Table of density of states near the Fermi level and formation energy for crystals that contain iridium

The following 10 crystals that contain iridium were calculated with PBE in VASP, and the table gives their density of states near the Fermi level and formation energy. Mean atomic masses in the table are derived from the formulae, not from the calculations.

| crystal | DOS within 0.2 eV of the Fermi level (states/eV per atom) | mean atomic mass (u) | formation energy (eV/atom) |
|---|---|---|---|
| TiAlIr2 (P4/mmm) | 0.400 | 114.8 | -0.912 |
| Al5Co2Ir3 (C2/m) | 0.376 | 82.9 | -0.804 |
| GaIr3 (P6_3/mmc) | 0.984 | 161.6 | -0.032 |
| IrO2 (P4_2/mnm) | 0.505 | 74.7 | -0.797 |
| CoIrSiGe (Pmm2) | 0.486 | 88.0 | -0.237 |
| NiIr5 (P-6m2) | 1.347 | 170.0 | 0.072 |
| LaNiIrAs2 (P4/nmm) | 0.525 | 107.9 | -0.833 |
| AlCuIrRu (P4mm) | 0.903 | 96.0 | -0.179 |
| CuAgIrRu (P4mm) | 0.652 | 116.2 | 0.154 |
| NiPtIr2Ge4 (Pm) | 0.196 | 116.1 | -0.382 |

Crystals with a higher formation energy tend to have a higher density of states near the Fermi level as well, though not in every case. The tendency does not hold for NiPtIr2Ge4 compared with LaNiIrAs2. With a higher formation energy (-0.382 eV/atom, against -0.833 eV/atom for LaNiIrAs2), NiPtIr2Ge4 has a lower density of states near the Fermi level, 0.196 states/eV per atom against 0.525 states/eV per atom. One more exception is given by CuAgIrRu and GaIr3. Although the formation energy of CuAgIrRu is higher (0.154 eV/atom compared with -0.032 eV/atom), the density of states near the Fermi level of CuAgIrRu is lower (0.652 states/eV per atom compared with 0.984 states/eV per atom).